Computed surface energy and density of states near the Fermi level for films that contain vanadium

I've put the surface energy and density of states near the Fermi level of 9 films that contain vanadium into the table below. The figures come from PBE calculations run in SIESTA 5.4.2.

```
crystal	crystal structure	film	surface energy (J/m²)	DOS within 0.2 eV of the Fermi level (states/eV per atom)
VNi2(010)	Immm	8.8 Å	3.19	1.3
ZrVSi(100)	P4/nmm	9.2 Å	2.57	0.9
ScV2BrN2(11-20)	P-6m2	7.8 Å	0.65	0.8
NbV2Si6(001)	C222	19.4 Å	2.27	0.6
TaVC2(11-20)	R-3m	6.2 Å	3.26	0.6
NbVC2(110)	P4/mmm	8.7 Å	1.33	0.6
Hf2VC3(100)	C2/m	20.3 Å	1.53	0.3
VB2(11-20)	P6/mmm	6.0 Å	3.28	0.3
TiVO4(100)	Pmn2_1	5.8 Å	1.01	0.2
```

Of all the crystals here, VNi2(010) has the highest density of states near the Fermi level (1.3 states/eV per atom) and TiVO4(100) the lowest (0.2 states/eV per atom). As far as this table goes, knowing the surface energy of a crystal tells you little about its density of states near the Fermi level.